**Table of maximum zone-centre phonon frequency without LO shift and density for crystals of space group R3m**

Calculated maximum zone-centre phonon frequency without LO shift and density are given below for 10 crystals of space group R3m. All values were obtained with r2SCAN using VASP.

```
crystal   max. phonon at Γ, no LO shift (cm⁻¹)  density (g/cm³)
AlGaBi2                                    289             6.65
Cd2BiCl                                    153             5.59
GaInCdO4                                   624             6.67
GaInAsP                                    323             4.97
HgCdTe2                                    140             6.66
In2SbAs                                    204             5.56
PtGeTeS                                    221             8.81
BiP                                        235             7.62
BiAs                                       167             8.23
InCdAsS                                    273             5.13
```

The density and the maximum zone-centre phonon frequency without LO shift do not appear to be related in any consistent way here.